In this experiment the effective electron mass, effective hole mass and minimum optical phonon frequency of 10 crystals that contain boron were computed with rev-vdW-DF2, and VASP 6.6.1 was used for all runs. The table collects the results.

```
crystal         electron mass (mₑ)  hole mass (mₑ)  min. optical phonon at Γ (cm⁻¹)
B3SbN2 (R32)                 0.904           1.564                             −135
GaBS2 (P-6m2)                0.514           0.790                               26
GaBP2 (P-6m2)                0.252           0.647                             −207
NbBO4 (Cmmm)                 0.772           0.562                             −637
AlB3PN3 (Imm2)               0.547           0.555                             −147
B2S3 (R-3c)                  0.354           0.555                               46
B2Se3 (R-3c)                 0.304           0.457                               32
B2Te3 (R-3c)                 0.185           0.340                               27
GaBAsP (R3m)                 0.310           0.212                               99
InBAsN (Amm2)                0.196           0.203                              121
```

The effective hole mass spans from 0.203 mₑ for InBAsN to 1.564 mₑ for B3SbN2. The effective hole mass and the minimum optical phonon frequency move mostly in opposite directions: a larger effective hole mass usually goes with a lower minimum optical phonon frequency. The tendency does not hold for B3SbN2 compared with NbBO4. With 1.564 mₑ its effective hole mass is larger than the 0.562 mₑ of NbBO4, while its minimum optical phonon frequency of −135 cm⁻¹ is higher than −637 cm⁻¹. By convention, the table gives imaginary phonon frequencies as negative values. A structure with an imaginary frequency is not stable in the form in which it was computed.